### Overview of the density and density of states near the Fermi level of crystals of space group Fm-3m that contain germanium

I computed the density and density of states near the Fermi level of 6 crystals of space group Fm-3m that contain germanium at the PBE level with VASP, and the table below summarizes the values.

| crystal | density (g/cm³) | DOS within 0.2 eV of the Fermi level (states/eV per atom) |
|---|---|---|
| Li3Ge | 2.55 | 0.33 |
| ScTaGe2S6 | 4.08 | 0.31 |
| TiTaGe2O6 | 6.29 | 0.45 |
| LiOsGe2O6 | 6.34 | 0.31 |
| Ge3Sn | 6.49 | 0.53 |
| Fe3Ge | 8.53 | 0.83 |

Looking at the densities of states near the Fermi level and densities together, a higher density of states near the Fermi level is mostly accompanied by a higher density. For Li3Ge and LiOsGe2O6, the trend is reversed: Li3Ge has the higher density of states near the Fermi level of the two (0.33 states/eV per atom and 0.31 states/eV per atom), but the density of Li3Ge (2.55 g/cm³) is lower than that of LiOsGe2O6 (6.34 g/cm³).